## Mean nearest-neighbour distance and density for a set of crystals of space group R3m

For 19 crystals of space group R3m, we calculated the mean nearest-neighbour distance and density using PBEsol as implemented in GPAW, and the results are collected here. The mean atomic mass is not a calculated result but follows directly from the formula.

```
crystal	mean nearest-neighbour distance (Å)	mean atomic mass (u)	density (g/cm³)
NaInPI	2.83	73.9	4.560
Sc2PdPtBi2	2.77	134.9	10.111
In3Au2Sn	2.83	142.9	10.075
Al2NiCu4Ag	2.48	59.3	7.821
CoNiPt2Si2	2.32	94.0	11.036
TiTaCN	2.15	63.7	10.330
Al2CO	1.92	20.5	2.969
Ge2PbC	2.18	91.1	7.329
GaInSb2	2.69	107.0	5.660
Y2Pd2SiTe	2.70	91.1	6.910
Si7Ge3	2.37	41.4	3.292
Bi3As5	2.67	125.2	7.943
BiAs	2.82	142.0	8.681
ZnPbSe2	2.56	107.6	6.145
AlB3Sb3As	2.25	62.5	5.392
ZnAlAsSe	2.43	61.6	4.515
ZnAlAsS	2.36	49.8	3.921
CuSiAsS	2.22	49.7	4.370
ZnAlSbSe	2.51	73.3	4.714
```

A similar mean nearest-neighbour distance does not mean a similar mean atomic mass: NaInPI and BiAs have 2.83 Å and 2.82 Å, but 73.9 u and 142.0 u. The mean nearest-neighbour distance and the mean atomic mass broadly rise together: where the mean nearest-neighbour distance is larger, the mean atomic mass is mostly higher.

Al2NiCu4Ag and Ge2PbC go against this trend: Al2NiCu4Ag has the larger mean nearest-neighbour distance of the two (2.48 Å against 2.18 Å), yet its mean atomic mass is lower (59.3 u against 91.1 u). Likewise, Si7Ge3 combines a larger mean nearest-neighbour distance than TiTaCN (2.37 Å compared with 2.15 Å) with a mean atomic mass that is lower (41.4 u compared with 63.7 u).